Using GPAW 26.7.0, the ionisation energy and electron affinity of 11 sheets that contain selenium were calculated with LDA. The results are tabulated below. The geometries used here were obtained from an earlier relaxation with PBE.

| crystal | ionisation energy (eV) | electron affinity (eV) |
|---|---|---|
| WTeSe | 5.104 | 3.93 |
| WMoSe4 | 5.470 | 4.02 |
| GaSe | 5.792 | 4.13 |
| Bi6Te6SeS2 | 5.694 | 4.90 |
| Hf3Se2S4 | 6.138 | 5.34 |
| BiSb3Se6 | 5.847 | 5.36 |
| Bi2Sb2Se5S | 5.889 | 5.40 |
| Bi5SbSe9 | 6.062 | 5.42 |
| TiTeSe | 5.732 | 5.64 |
| SiGeSn2Se6S2 | 6.156 | 5.86 |
| SiGeSn2Se8 | 5.972 | 5.86 |

At the top of the range in ionisation energy stands SiGeSn2Se6S2 with 6.156 eV. At the bottom stands WTeSe with 5.104 eV. Where the electron affinity is larger, the ionisation energy is usually higher too. Not all crystals follow this pattern. For TiTeSe, the electron affinity is 5.64 eV and thus larger than the 5.34 eV of Hf3Se2S4, while the ionisation energy of TiTeSe (5.732 eV) is lower than that of Hf3Se2S4 (6.138 eV).